# Table of change in volume per atom and maximum gap near the Fermi level for point defects in crystals that contain tin

This exercise uses calculated data for 15 point defects in crystals that contain tin. The table gives change in volume per atom and maximum gap near the Fermi level, obtained with rev-vdW-DF2 in VASP 6.6.1.

```
crystal     crystal structure                                          defect  change in volume (%)  max. gap near the Fermi level (eV)
SnCl2                    Pnma                                        12.5% Bi                   3.7                               1.722
SnF4                   I4/mmm  25% O, +0.8% biaxial strain in the (001) plane                   2.3                               1.502
SnPS3                     R-3                      Tl-doped, cell of 30 atoms                  -0.2                               1.212
SnS2                CdI2 type                      Br-doped, cell of 27 atoms                   2.5                               1.145
PtSnS4                   P3m1                      Se-doped, cell of 24 atoms                   1.1                               0.596
Cu2ZnSnS4                 I-4                                           25% I                  14.6                               0.584
GeSnSeS                    Pm                                        12.5% Bi                   0.8                               0.492
SnS                      Pnma                                        6.25% In                  -0.8                               0.448
GeSnS2                 Pmn2_1                                        12.5% Bi                  -0.6                               0.366
ScSnSbTe4                 R3m                       I-doped, cell of 28 atoms                   0.8                               0.364
TiSn2S6                 P-3m1                      Zr-doped, cell of 36 atoms                  -0.1                               0.348
Ge2Sn2Se3S                 Pm                                        8.33% As                  -1.3                               0.303
Sn2Se3S                P2_1/m                                        12.5% In                  -2.1                               0.282
SnSeS                    P3m1                                        12.5% Al                  -4.3                               0.231
Sn2SeS3                  P3m1                       P-doped, cell of 24 atoms                  -2.4                               0.230
```

Next we compare the maximum gap near the Fermi level with the change in volume per atom. Crystals with a larger maximum gap near the Fermi level mostly have a larger change in volume per atom as well. SnF4 with 25% O and Cu2ZnSnS4 with 25% I run against this tendency. Although SnF4 with 25% O has the larger maximum gap near the Fermi level (1.502 eV, compared with 0.584 eV for Cu2ZnSnS4 with 25% I), its change in volume per atom of 2.3 % is smaller than the 14.6 % of Cu2ZnSnS4 with 25% I. Look at the column for the maximum gap near the Fermi level. Its largest entry, 1.722 eV, is that of SnCl2 with 12.5% Bi. Its smallest entry, 0.230 eV, is that of P-doped Sn2SeS3. Consider only the 12 crystals that contain sulfur. Their mean maximum gap near the Fermi level comes to 0.520 eV. The remaining crystals give a mean of 1.196 eV.